**Computed volume per atom and density of states near the Fermi level of selected crystals that contain copper**

Using VASP with PBEsol, the volume per atom and density of states near the Fermi level of 9 crystals that contain copper were calculated, and they are listed in the following table.

| crystal | structure | volume per atom (Å³) | DOS within 0.2 eV of the Fermi level (states/eV per atom) |
|---|---|---|---|
| Cd2CuO3 | Immm | 12.017 | 0.1 |
| Rb2InCuCl6 | Fm-3m | 25.032 | 0.2 |
| AlCu2Pt | I-4m2 | 12.873 | 0.3 |
| CuPt | NiAs type | 13.424 | 0.4 |
| Al2CuRh3 | P4/mmm | 12.935 | 0.5 |
| K4CuP2 | R-3m | 32.410 | 0.6 |
| Cu2SeS | R3m | 18.227 | 0.8 |
| NiCu3Ru | I4mm | 11.622 | 1.0 |
| Ce2ZnCu3 | Cm | 17.713 | 1.4 |

For these crystals, knowing the volume per atom says little about the density of states near the Fermi level. Among these crystals, the volume per atom is largest for K4CuP2 (32.410 Å³) and smallest for NiCu3Ru (11.622 Å³).